**Calculated defect formation energy and outward shift of the neighbours for point defects in crystals that contain arsenic**

For 8 point defects in crystals that contain arsenic, defect formation energy and outward shift of the neighbours were calculated with PET-OMAD-S using UPET. The results are tabulated below.

| crystal | crystal structure | defect | defect formation energy (eV) | mean outward shift of neighbours (Å) |
|---|---|---|---|---|
| Al4Ga2As5P | P3m1 | Al vacancy (site 4 of 4), cell of 35 atoms | 3.882 | -0.22 |
| Al5GaAs6 | Pmm2 | Al vacancy (site 3 of 3), cell of 23 atoms | 3.729 | -0.20 |
| GaAlAs2 | Cm | As-on-Ga antisite (site 3 of 3), cell of 24 atoms | 1.855 | 0.09 |
| In3SbAsP | Pm | In-on-As antisite (site 1 of 2), cell of 24 atoms | 1.738 | 0.11 |
| Al4Ga2As3N3 | P3m1 | As-on-N antisite (next to 4 Al), cell of 36 atoms | 1.061 | 0.40 |
| Ag3As | P6_3/mmc | As vacancy, cell of 23 atoms | 0.975 | -0.03 |
| Si3As4 | P-43m | Si vacancy, cell of 27 atoms | 0.927 | -0.63 |
| In4As3P | I-42m | As-on-P antisite, cell of 32 atoms | 0.019 | 0.06 |

No clear link between the defect formation energy and the outward shift of the neighbours appears here. Defect energies are for neutral defects, with atoms exchanged with the pure elements.